Films that contain titanium: ionisation energy, band gap and electron affinity

The following table gives ionisation energy, band gap and electron affinity for 7 films that contain titanium. The values were obtained from r2SCAN+rVV10 calculations performed with VASP. The structures used here are those obtained from an earlier relaxation with PBEsol.

```
crystal          crystal structure                    film  ionisation energy (eV)  band gap (eV)  electron affinity (eV)
TiGe2O6(001)                    C2                  17.3 Å                    8.75          4.204                   4.545
MgTiO3(0001)                     –  9 Å, Mg at the surface                    6.35          4.128                   2.219
HfTiO4(100)                  I-4m2                   7.8 Å                    7.15          3.434                   3.715
MgTi2SnO6(0001)                  –  9 Å, Sn at the surface                    6.21          3.175                   3.034
SrMgTi2O6(0001)                  –  9 Å, Sr at the surface                    3.35          2.940                   0.413
MgTi2GeO6(0001)                  –  9 Å, Ge at the surface                    6.52          2.735                   3.782
TiO2(001)                 I4_1/amd                  12.0 Å                    6.46          1.738                   4.724
```

The table shows a tendency for ionisation energy and electron affinity to increase together: where the ionisation energy is higher, the electron affinity is mostly larger. The tendency does not hold for HfTiO4(100) and TiO2(001). Although HfTiO4(100) has a higher ionisation energy (7.15 eV, against 6.46 eV for TiO2(001)), its electron affinity of 3.715 eV is smaller than the 4.724 eV of TiO2(001). Of all entries, the electron affinity is largest for TiO2(001), at 4.724 eV, and smallest for SrMgTi2O6(0001), at 0.413 eV.